### Crystals that contain beryllium: refractive index and band gap

The table below lists the refractive index and band gap of 12 crystals that contain beryllium, all calculated with PBEsol in VASP 6.6.1.

| crystal | structure | long-wavelength refractive index | band gap (eV) |
|---|---|---|---|
| ZnBe3Te4 | R3m | 2.8 | 1.584 |
| Be3CdTe4 | Cm | 2.8 | 1.647 |
| Be3Te2S | Cc | 2.7 | 1.827 |
| Mg3Be2CdTe6 | Cm | 2.6 | 2.067 |
| ZnBe3Se4 | R3m | 2.5 | 2.031 |
| Be4Se3S | P-43m | 2.4 | 2.383 |
| Zn3BeS4 | P3m1 | 2.4 | 2.573 |
| LiBePS4 | I-4 | 2.3 | 2.614 |
| BeSiN2 | Pna2_1 | 2.1 | 4.949 |
| Be3CdO4 | Pm | 2.0 | 1.705 |
| BeO | rock salt | 1.9 | 8.234 |
| BeSO4 | I-4 | 1.6 | 7.001 |

Of the crystals in the table, BeO has the largest band gap, at 8.234 eV, and ZnBe3Te4 has the smallest band gap, at 1.584 eV. Crystals with a higher refractive index mostly have a smaller band gap. The tendency does not hold everywhere. Compare Be4Se3S and Be3CdO4: the refractive index is 2.4 for Be4Se3S and 2.0 for Be3CdO4, while the band gap is 2.383 eV for Be4Se3S and 1.705 eV for Be3CdO4, so the band gap of Be4Se3S is larger.